**Point defects in crystals that contain phosphorus: maximum shift of a host atom and defect formation energy**

The table lists the maximum shift of a host atom and defect formation energy of 9 point defects in crystals that contain phosphorus, calculated with PET-OMat-S in UPET.

```
crystal	crystal structure	defect	max. shift of a host atom (Å)	defect formation energy (eV)
B8PN7	Cm	P-on-B antisite (site 4 of 8), cell of 48 atoms	0.088	6.86
Ga3In3AsP5	P3m1	P-on-Ga antisite (site 2 of 3), cell of 36 atoms	0.165	2.26
B2PN	Cm	B vacancy (site 2 of 6), cell of 23 atoms	0.268	1.88
Al4As3P	Amm2	Cu interstitial, cell of 33 atoms	0.069	1.39
Zn3Sn2PbP6	P-4m2	P interstitial, cell of 25 atoms	1.661	1.22
In4Sb2AsP	R3m	In-on-Sb antisite (site 1 of 2), cell of 32 atoms	0.073	1.11
Hf3Si3P8	C2	P-on-Si antisite (4-fold site), cell of 28 atoms	0.132	0.42
AlGa5Sb3P3	P3m1	Sb-on-P antisite (site 3 of 3), cell of 36 atoms	0.267	0.32
Ga3AsP2	P-4m2	P-on-As antisite, cell of 24 atoms	0.070	-0.20
```

The P interstitial in Zn3Sn2PbP6 and the Cu interstitial in Al4As3P mark the two ends of the range in maximum shift of a host atom, with 1.661 Å and 0.069 Å. Knowing the defect formation energy of a crystal in this table says little about its maximum shift of a host atom.

The defects are neutral, and their energies are for atoms exchanged with the pure elements.